## Crystals that contain sulfur compared by formation energy and minimum optical phonon frequency

We calculate the formation energy and minimum optical phonon frequency of 15 crystals that contain sulfur with PET-OMat-S in UPET and collect the values in the table below.

```
crystal      structure  formation energy (eV/atom)  min. optical phonon at Γ (cm⁻¹)
Sr2MgS3          P-3m1                      -1.852                             84.4
Mn2HgS3           Imm2                      -0.410                             36.5
LiLu4ScS8        F-43m                      -1.948                             48.2
KBS2               R3m                      -0.228                            -74.1
Ge3Sn2S5          C2/m                      -0.284                            -95.2
ZnCu2SnSe3S         Cm                      -0.408                             58.5
CrAgSnS4          P2/m                      -0.436                             28.8
MgAl2Se2S2          C2                      -1.089                             86.3
Cd3Hg3TeS5        P3m1                      -0.333                             19.2
Zn2PbSeS2        I-4m2                      -0.569                             39.8
MgZnCd2S4         P3m1                      -0.864                             37.6
ZnBe3Se3S          R3m                      -0.803                            105.5
Al2Cu2Se3S          C2                      -0.670                             59.4
BiSbTe2S           R3m                       0.059                            -52.9
Li2CrGeS6           R3                      -0.469                            -83.6
```

The formation energy ranges from -1.948 eV/atom for LiLu4ScS8 to 0.059 eV/atom for BiSbTe2S. In most pairs of crystals, the one with the higher formation energy has the lower minimum optical phonon frequency. ZnBe3Se3S and LiLu4ScS8 go against this tendency: ZnBe3Se3S has the higher formation energy (-0.803 eV/atom against -1.948 eV/atom), yet its minimum optical phonon frequency is higher (105.5 cm⁻¹ against 48.2 cm⁻¹). The mean formation energy is -1.268 eV/atom for the 3 crystals that contain magnesium and -0.542 eV/atom for all others.

A negative entry in the phonon table marks an imaginary frequency. Such a mode shows that the structure is not stable in this form. Calculations of this kind do not show whether all of these crystals can be made, and some of them exist only on paper.